Calculations with PBE in VASP have given us the density and volume per atom of 12 crystals of space group F-43m, which are set out in the table below. The mean atomic mass in the table is not a result of the calculations but follows directly from the formula.

```
crystal   density (g/cm³)  mean atomic mass (u)  volume per atom (Å³)
B5P                   3.2                  14.2                   7.3
SnH7                  3.2                  15.7                   8.1
ScSi4O                3.3                  28.9                  14.3
Y2C5                  3.9                  34.0                  14.5
Al4Pt                 5.3                  60.6                  18.9
Ta4TeI               12.6                 163.0                  21.6
KZnAl4                2.7                  35.4                  21.6
Ge4P                  4.7                  64.3                  22.8
Na4TmSb               3.6                  63.8                  29.1
CsAg2                 6.6                 116.2                  29.4
Ti5Si2Te              2.6                  52.9                  34.0
Ba4AlAs               4.3                 108.5                  41.5
```

Looking across the table, the density and the mean atomic mass mostly move together, so that a higher density usually comes with a higher mean atomic mass. Against this trend, ScSi4O combines a higher density than Ti5Si2Te (3.3 g/cm³ versus 2.6 g/cm³) with a mean atomic mass that is lower (28.9 u versus 52.9 u). That Ti5Si2Te is less dense than ScSi4O even though its atoms are heavier follows from the volume per atom, 34.0 Å³ for Ti5Si2Te against 14.3 Å³ for ScSi4O. With density given by mass over volume per atom, the larger volume of Ti5Si2Te settles the comparison.